The table below lists the formation energy and volume per atom of 15 crystals that contain gallium, as they were calculated with PBE in VASP 6.6.1. The mean atomic mass was not a result of the calculations. It followed directly from the formula. Measured volumes are usually slightly smaller than those from PBE, so the calculated densities tended to be slightly too low.

| crystal | structure | formation energy (eV/atom) | mean atomic mass (u) | volume per atom (Å³) |
|---|---|---|---|---|
| LuGaAg2O4 | P1 | -1.762 | 65.6 | 14.1 |
| GaHgO2 | Cmmm | -1.128 | 75.6 | 18.2 |
| ScAl2Ga2N5 | P1 | -0.806 | 30.8 | 9.7 |
| HoGaNi | Pnma | -0.650 | 97.8 | 17.8 |
| Y2GaPb2As | Amm2 | -0.512 | 122.8 | 25.8 |
| Ga3InAs4 | R3m | -0.299 | 78.0 | 25.2 |
| Ga4SbAs3 | Amm2 | -0.274 | 78.2 | 25.3 |
| Ga3Ni12Sn | P4/mmm | -0.252 | 64.5 | 11.8 |
| YGa2Fe3 | P6/mmm | -0.248 | 66.0 | 15.5 |
| Al2Ga3Sb5 | I-4m2 | -0.159 | 87.2 | 30.1 |
| Mg2MnAl2Ga | C2/m | -0.144 | 37.9 | 16.8 |
| Cr4GaB2C | P6_3/mmc | -0.038 | 38.9 | 10.1 |
| Ga2In2Bi3As | R3m | -0.030 | 133.9 | 34.2 |
| GaIn4As3N2 | R3m | 0.036 | 78.2 | 22.6 |
| Ga2Fe3C | P4_132 | 0.038 | 53.2 | 10.9 |

Where the mean atomic mass was higher, the volume per atom was mostly larger too. An exception was found in HoGaNi and Ga3InAs4. Although the mean atomic mass was higher for HoGaNi (97.8 u) than for Ga3InAs4 (78.0 u), the volume per atom of HoGaNi was smaller: 17.8 Å³ against 25.2 Å³. Crystals that contain arsenic, of which there were 5, had a mean volume per atom of 26.6 Å³, compared with 15.5 Å³ for all others. The largest volume per atom in the table was that of Ga2In2Bi3As, 34.2 Å³, and the smallest was that of ScAl2Ga2N5, 9.7 Å³.